The table lists the defect formation energy and maximum gap near the Fermi level of 6 point defects in crystals that contain chromium, calculated with PBEsol in Quantum ESPRESSO 7.5.

| crystal | crystal structure | defect | defect formation energy (eV) | max. gap near the Fermi level (eV) |
|---|---|---|---|---|
| Cr2O3 | R-3c | Cr vacancy, cell of 39 atoms | 3.602 | 0.8 |
| CrF3 | R-3c | Cr interstitial, cell of 33 atoms | 3.278 | 0.7 |
| CrAuS2 | R-3m | S vacancy, cell of 31 atoms | 2.362 | 0.3 |
| NaCrO2 | C2/m | O interstitial, cell of 33 atoms | 2.063 | 1.4 |
| CrGaO3 | R3c | Ga-on-Cr antisite, cell of 40 atoms | 0.124 | 1.4 |
| Li2CrO4 | Cmcm | Li interstitial, cell of 29 atoms | −1.362 | 2.3 |

The maximum gap near the Fermi level ranges from 0.3 eV for the S vacancy in CrAuS2 to 2.3 eV for the Li interstitial in Li2CrO4. The maximum gap near the Fermi level and the defect formation energy largely move in opposite directions. The Cr vacancy in Cr2O3 breaks the pattern relative to the S vacancy in CrAuS2. Its maximum gap near the Fermi level is larger (0.8 eV against 0.3 eV), and still its defect formation energy is higher (3.602 eV against 2.362 eV).

Each defect is neutral, and its energy counts the exchanged atoms against the pure elements.